The table below gives the change in volume per atom, distance to the site's neighbours and density of states near the Fermi level of 12 point defects in crystals that contain tungsten, as calculated with r2SCAN+rVV10 in the unnamed code.

| crystal | crystal structure | defect | change in volume (%) | mean distance to neighbours (Å) | DOS within 0.4 eV of the Fermi level (states/eV per atom) |
|---|---|---|---|---|---|
| WMoN2 | P3m1 | O-doped, cell of 32 atoms | 0.3 | 2.2188 | 0.39 |
| TaWN2 | Pmm2 | 16.7% C | 0.4 | 2.1959 | 0.30 |
| TaW3Se4S4 | P3m1 | Sc-doped, cell of 36 atoms | 1.7 | 2.6192 | 0.31 |
| NbWTe2Se2 | P-6m2 | 25% Sb | −1.4 | 2.9668 | 0.39 |
| NbWSe4 | P-6m2 | 6.25% P | −0.6 | 2.4088 | 0.44 |
| ReW3SeS7 | P3m1 | F-doped, cell of 36 atoms | −1.3 | 2.2808 | 0.30 |
| WN | WC type | B-doped, cell of 36 atoms | 0.4 | 2.1937 | 0.46 |
| Al2WMo5 | P-4m2 | Mn-doped, cell of 32 atoms | −1.0 | 2.8406 | 0.45 |
| TaWMo2S8 | Pmm2 | I-doped, cell of 24 atoms | 1.3 | 2.7547 | 0.24 |
| TaW3Te4Se4 | P3m1 | Sb-doped, cell of 36 atoms | −0.4 | 2.7553 | 0.38 |
| WMoTe2Se2 | Pm | 25% Sb | −0.7 | 2.7759 | 0.35 |
| Zr2TiWTe8 | P-1 | Sc-doped, cell of 36 atoms | 0.3 | 2.8629 | 0.49 |

When the crystals are compared by density of states near the Fermi level and by distance to the site's neighbours, no clear connection between the two is found. Averaged over the 3 crystals that contain sulfur, the density of states near the Fermi level comes to 0.28 states/eV per atom. The other crystals give a mean of 0.41 states/eV per atom. The density of states near the Fermi level ranges from 0.24 states/eV per atom for I-doped TaWMo2S8 to 0.49 states/eV per atom for Sc-doped Zr2TiWTe8.